**Volume per atom and density of crystals of space group Cmmm, as calculated**

What you see in the table are the volume per atom and density of 17 crystals of space group Cmmm, calculated with MACE-MPA-0 using MACE 0.3.16. The mean atomic mass is not a calculated result. It follows directly from the formula.

| crystal | volume per atom (Å³) | mean atomic mass (u) | density (g/cm³) |
|---|---|---|---|
| LaBi2 | 32.799 | 185.62 | 9.40 |
| SnPb3Te4 | 34.764 | 156.34 | 7.47 |
| NbReW | 16.315 | 154.32 | 15.71 |
| Hf2VRh | 17.597 | 127.71 | 12.05 |
| TaMo5 | 16.096 | 110.12 | 11.36 |
| Hf2TiN | 16.184 | 104.71 | 10.74 |
| TaInSe4 | 26.448 | 101.94 | 6.40 |
| ZrSn2Pb3O9 | 14.350 | 72.95 | 8.44 |
| Ni3Ag | 12.639 | 70.99 | 9.33 |
| Ir2RuWO8 | 11.320 | 66.45 | 9.75 |
| Mn3GaCo4 | 11.923 | 58.78 | 8.19 |
| SrCu3O4 | 13.839 | 42.78 | 5.13 |
| NaLaTi2O6 | 11.865 | 35.36 | 4.95 |
| NbVO4 | 11.637 | 34.64 | 4.94 |
| ScTi3O4 | 10.325 | 31.57 | 5.08 |
| Ti3VO8 | 10.637 | 26.88 | 4.20 |
| Cr2SO9 | 12.450 | 23.34 | 3.11 |

The mean atomic mass and the volume per atom mostly go up together here. Where the mean atomic mass is higher, the volume per atom is usually larger too. Not every pair fits. For Ir2RuWO8 the mean atomic mass is 66.45 u and for Cr2SO9 it is 23.34 u, so Ir2RuWO8 is ahead there. Its volume per atom, however, is smaller: 11.320 Å³ for Ir2RuWO8, 12.450 Å³ for Cr2SO9. For SnPb3Te4 and NbReW the mean atomic mass is almost equal, 156.34 u versus 154.32 u. The volume per atom is not: 34.764 Å³ versus 16.315 Å³. The volume per atom spans from 10.325 Å³ for ScTi3O4 up to 34.764 Å³ for SnPb3Te4. If we split the table, the 8 crystals that contain oxygen average 12.053 Å³ in volume per atom, and the others average 20.529 Å³.